For 13 point defects in crystals that contain aluminium, the distance to the site's neighbours and change in volume per atom were calculated with SevenNet-0, using SevenNet 0.13.0, and are given below.

```
crystal     crystal structure                      defect  mean distance to neighbours (Å)  change in volume (%)
AlCuPt2                P4/mmm                    12.5% Sn                             2.82                  1.73
LaAlO3                   R-3c  Eu-doped, cell of 40 atoms                             2.70                 -0.33
AlSb              zinc blende  Ga-doped, cell of 54 atoms                             2.70                  0.01
AlRh                CsCl type                    12.5% Mo                             2.69                  2.22
AlFe3                   Fm-3m                    12.5% Pb                             2.67                  3.07
Al2GaIn4P7                R3m                    8.33% Zn                             2.40                 -1.15
Al2CS                     R3m   P-doped, cell of 28 atoms                             2.36                  0.13
ScAlN2                   P3m1                    16.7% Cd                             2.29                  4.16
ScAlO3                   Pnma                      25% Hf                             2.27                  2.37
ScAlInN3                P-3m1  Ti-doped, cell of 48 atoms                             2.18                 -1.03
Al2O3                    R-3c  Er-doped, cell of 40 atoms                             2.17                  3.61
Al5Ga3N8                 P3m1                    8.33% Si                             1.80                 -0.51
AlB2N3                   Imm2   O-doped, cell of 30 atoms                             1.78                  0.49
```

- The calculated distance to the site's neighbours was largest for AlCuPt2 with 12.5% Sn (2.82 Å) and smallest for O-doped AlB2N3 (1.78 Å).
- Within this table, no clear connection was found between the change in volume per atom of a crystal and its distance to the site's neighbours.
- A mean distance to the site's neighbours of 2.01 Å was found for the 4 crystals that contain nitrogen, compared with 2.53 Å for the remaining ones.